For 11 point defects in crystals that contain scandium, the distance to the site's neighbours and change in volume per atom were calculated with PBE in Quantum ESPRESSO 7.5 and collected in the table below.

| crystal | crystal structure | defect | mean distance to neighbours (Å) | change in volume (%) |
|---|---|---|---|---|
| ScAlAs2 | R-3m | 7.14% S | 2.7367 | -0.376 |
| ScAlInAs3 | P3m1 | 16.7% C | 2.4297 | -8.383 |
| Sc2InN3 | P-3m1 | Cd-doped, cell of 36 atoms | 2.4077 | 0.373 |
| Sc2Nb2BC | Cm | 25% Hf | 2.3237 | -0.667 |
| YSc2AlN4 | C2/m | 25% Zr, +1% biaxial strain in the (100) plane | 2.2734 | 0.229 |
| Sc7InN8 | P2/m | 14.3% Zr | 2.2638 | 0.564 |
| Sc5Al2N7 | R-3m | 14.3% O | 2.2633 | 0.174 |
| ScNbPb2O6 | Amm2 | 16.7% N | 2.2241 | 1.162 |
| ScAl2InN4 | Pm | C-doped, cell of 32 atoms | 2.1034 | 0.943 |
| ScInCu2O4 | P-3m1 | 12.5% Mg | 1.8926 | 1.447 |
| Na2ScPCO7 | P2_1/m | As-doped, cell of 48 atoms | 1.7238 | 1.773 |

Of the crystals listed, As-doped Na2ScPCO7 had the largest change in volume per atom, 1.773 %, and ScAlInAs3 with 16.7% C had the smallest change in volume per atom, -8.383 %. The crystals with the larger distance to the site's neighbours generally had the smaller change in volume per atom. An exception was Cd-doped Sc2InN3: its distance to the site's neighbours of 2.4077 Å was larger than the 2.2633 Å of Sc5Al2N7 with 14.3% O, yet its change in volume per atom, 0.373 %, was larger than that of Sc5Al2N7 with 14.3% O, 0.174 %. For ScAlInAs3 with 16.7% C the distance to the site's neighbours came to 2.4297 Å and for Cd-doped Sc2InN3 to 2.4077 Å, almost the same, yet the change in volume per atom was -8.383 % for ScAlInAs3 with 16.7% C and 0.373 % for Cd-doped Sc2InN3.